The following table gives calculated values of minimum direct gaps for 9 crystals of four elements. The calculations were carried out in GPAW 26.7.0 at the HSE06@PBE level. The crystal structures were taken from an earlier relaxation with PBEsol. The mean atomic mass in the table is not a result of the calculations but follows directly from the chemical formula.

| crystal | minimum direct gap (eV) | mean atomic mass (u) |
|---|---|---|
| Mg2GeSnN4 (Pc) | 3.001 | 37.0 |
| Mg2Zn2Te3S (Pm) | 1.371 | 74.3 |
| In2Au2Se3O3 (C2) | 1.157 | 90.8 |
| HfSi2SnO8 (I-4m2) | 4.765 | 40.1 |
| Zn3AuSbO6 (R-3c) | 1.106 | 55.5 |
| Al3Ga2BN6 (P31m) | 4.772 | 26.3 |
| MgZnAs2O7 (C2) | 4.685 | 32.0 |
| Ba2H3NO6 (P-62m) | 4.488 | 32.3 |
| Ga5SbAs2P2 (Cm) | 1.299 | 68.2 |

- The minimum direct gap of Al3Ga2BN6, 4.772 eV, is the largest in the set, whereas that of Zn3AuSbO6, 1.106 eV, is the smallest.
- A general tendency emerges from the data, in that a smaller minimum direct gap is usually found in crystals with a higher mean atomic mass.
- One pair that departs from this trend is Mg2Zn2Te3S and Zn3AuSbO6. Although the mean atomic mass of Mg2Zn2Te3S is higher (74.3 u compared with 55.5 u), its minimum direct gap of 1.371 eV is larger than the 1.106 eV found for Zn3AuSbO6.
- In the results for HfSi2SnO8 and Ba2H3NO6, the expected ordering is broken once more, as the minimum direct gap of HfSi2SnO8, 4.765 eV, is larger than the 4.488 eV of Ba2H3NO6, even though HfSi2SnO8 has the higher mean atomic mass, with 40.1 u compared with 32.3 u.